# Computed volume per atom and density of crystals of space group P2/m

Listed here are 13 crystals of space group P2/m with their volume per atom and density. These are calculated values, obtained with SevenNet-0+D3(BJ) in SevenNet, not measurements. The mean atomic mass is not a result of the calculations. It follows directly from the chemical formula.

\begin{tabular}{lrrr}
\hline
crystal & volume per atom (Å³) & mean atomic mass (u) & density (g/cm³) \\
\hline
TaSbBr8 & 31.4 & 94.19 & 5.0 \\
BiSbSe3 & 27.3 & 113.53 & 6.9 \\
CaMgCd2Cl8 & 24.9 & 47.73 & 3.2 \\
NaMgHI2 & 24.4 & 60.42 & 4.1 \\
HfSeS & 22.8 & 96.51 & 7.0 \\
BaSrTl4O4 & 22.1 & 110.65 & 8.3 \\
HfPtSe4 & 21.7 & 114.91 & 8.8 \\
NaMgHBr2 & 20.2 & 41.62 & 3.4 \\
NaMgHCl2 & 17.4 & 23.84 & 2.3 \\
ZrHf2TiO8 & 12.2 & 52.01 & 7.1 \\
HfTi3O8 & 11.0 & 37.51 & 5.7 \\
CaCdH4O4 & 10.3 & 22.05 & 3.5 \\
MgZn2O3 & 9.8 & 33.84 & 5.8 \\
\hline
\end{tabular}

Among these crystals the density is highest for HfPtSe4 and lowest for NaMgHCl2, with values of 8.8 g/cm³ and 2.3 g/cm³. The mean atomic mass and the density tend to go together here. Where the mean atomic mass is higher, the density is mostly higher as well. One exception is CaMgCd2Cl8. Its mean atomic mass is higher than that of MgZn2O3 (47.73 u against 33.84 u), yet its density is lower (3.2 g/cm³ against 5.8 g/cm³). CaMgCd2Cl8 is less dense than MgZn2O3 even though its atoms are heavier. The reason is that they take up more room, 24.9 Å³ per atom against 9.8 Å³, and density is the mean atomic mass divided by the volume per atom. The values NaMgHCl2 2.3 g/cm³, NaMgHBr2 3.4 g/cm³, NaMgHI2 4.1 g/cm³ show the density increasing steadily as one element is replaced by the next heavier member of its group.